Results for crystals of two elements: density of states near the Fermi level and net spin moment per atom

Below are calculated values for 8 crystals of two elements. The table gives the density of states near the Fermi level and net spin moment per atom, computed with mBEEF in VASP. These calculations start from structures relaxed with a different method, PBEsol.

<table>
<tr><th>crystal</th><th>structure</th><th>DOS within 0.2 eV of the Fermi level (states/eV per atom)</th><th>net moment per atom (μB)</th></tr>
<tr><td>YCo2</td><td>cubic Laves</td><td>0.74</td><td>0.598</td></tr>
<tr><td>Al2Ru5</td><td>R-3m</td><td>0.68</td><td>0.289</td></tr>
<tr><td>Al2Fe5</td><td>R-3m</td><td>0.66</td><td>1.616</td></tr>
<tr><td>CoNi</td><td>P4/mmm</td><td>0.63</td><td>1.265</td></tr>
<tr><td>MnAl</td><td>P4/mmm</td><td>0.49</td><td>1.276</td></tr>
<tr><td>Co3Mo</td><td>P6_3/mmc</td><td>0.68</td><td>0.415</td></tr>
<tr><td>Nb2Co7</td><td>C2/m</td><td>0.99</td><td>0.944</td></tr>
<tr><td>Fe3Sn</td><td>P6_3/mmc</td><td>0.55</td><td>1.862</td></tr>
</table>

The net spin moment per atom and the density of states near the Fermi level tend to move in opposite directions. A larger net spin moment per atom usually comes with a lower density of states near the Fermi level. An exception to the trend: Nb2Co7 has a larger net spin moment per atom than Al2Ru5 (0.944 μB against 0.289 μB), but a higher density of states near the Fermi level (0.99 states/eV per atom against 0.68 states/eV per atom).

The highest density of states near the Fermi level belongs to Nb2Co7, at 0.99 states/eV per atom. The lowest belongs to MnAl, at 0.49 states/eV per atom. The 4 crystals that contain cobalt have a mean density of states near the Fermi level of 0.76 states/eV per atom. The others have a mean of 0.59 states/eV per atom.